Computed Debye temperatures of crystals of three elements

For 17 crystals of three elements, we calculated the Debye temperatures with PET-OMAD-S in UPET, and the results are collected below. The mean atomic mass was worked out from the formula of each crystal, not from the calculations.

| crystal | structure | mean atomic mass (u) | elastic Debye temperature (K) |
|---|---|---|---|
| TiAl2B6 | R-3m | 18.5 | 1063.03 |
| Ti4NbN5 | C2/m | 35.4 | 769.42 |
| ZrSiC2 | P3m1 | 35.8 | 487.37 |
| KCuP | P6_3/mmc | 44.5 | 275.73 |
| CrW2O9 | Cmmm | 47.0 | 606.44 |
| Ga3InN4 | I4/mmm | 47.5 | 604.04 |
| Al4Co3Ru | Im-3m | 48.2 | 611.33 |
| Nb4C3N | Pm-3m | 52.7 | 624.16 |
| Mg4TeSe3 | Cm | 57.7 | 211.43 |
| Ga3Sb2P5 | R3m | 60.8 | 329.13 |
| CaPd2Si2 | I4/mmm | 61.8 | 342.31 |
| SrZn3Cu2 | P6/mmm | 68.5 | 295.17 |
| ZrHf2N4 | R3m | 72.0 | 512.89 |
| Rb4IBr3 | Pm-3m | 88.6 | 129.99 |
| ScTaMo2 | P2/m | 104.5 | 298.92 |
| TiTaMo2 | P4/mmm | 105.2 | 230.41 |
| LiBiTe2 | R-3m | 117.8 | 171.84 |

The Debye temperature is highest for TiAl2B6 and lowest for Rb4IBr3, at 1063.03 K and 129.99 K respectively. Crystals with a higher Debye temperature mostly show a lower mean atomic mass, with some exceptions.

This does not hold for ZrHf2N4 and KCuP. The Debye temperature of ZrHf2N4 is higher (512.89 K against 275.73 K), but its mean atomic mass of 72.0 u is higher than the 44.5 u of KCuP. Likewise, Nb4C3N and ZrSiC2 do not follow the trend. The Debye temperature of Nb4C3N is higher, at 624.16 K against 487.37 K for ZrSiC2, yet the mean atomic mass of Nb4C3N, 52.7 u, is higher than that of ZrSiC2, 35.8 u. The 3 crystals that contain titanium have a mean Debye temperature of 687.62 K, compared with 392.91 K for the rest.